**Density and mean nearest-neighbour distance across crystals that contain barium**

The rows hold 7 crystals that contain barium. Their density and mean nearest-neighbour distance are calculated values, obtained with PET-OMat-S in UPET. Mean atomic masses follow from the formulas. They are not results of the calculations.

| crystal | mean atomic mass (u) | density (g/cm³) | mean nearest-neighbour distance (Å) |
|---|---|---|---|
| BaSrTi2O6 (Pmm2) | 42 | 5.35 | 2.0618 |
| BaSrNb2O6 (P4/mmm) | 51 | 6.02 | 2.2285 |
| BaCdSbF (P4/nmm) | 98 | 6.05 | 2.8471 |
| BaMnBiAs (I4/mmm) | 119 | 6.68 | 2.9777 |
| Ba2CoWO6 (Fm-3m) | 61 | 7.31 | 2.1705 |
| BaPt (NiAs type) | 166 | 8.74 | 3.0182 |
| BaNbIr6Si4 (P6/mmm) | 125 | 12.39 | 2.5559 |

Mean atomic mass and mean nearest-neighbour distance go together, as a rule. A higher mean atomic mass mostly comes with a larger mean nearest-neighbour distance. Exceptions exist. Take Ba2CoWO6: its mean atomic mass, 61 u, is higher than that of BaSrNb2O6, 51 u. Yet its mean nearest-neighbour distance, 2.1705 Å, is smaller than that of BaSrNb2O6, 2.2285 Å. BaPt has the largest mean nearest-neighbour distance in the table, 3.0182 Å. BaSrTi2O6 has the smallest mean nearest-neighbour distance, 2.0618 Å.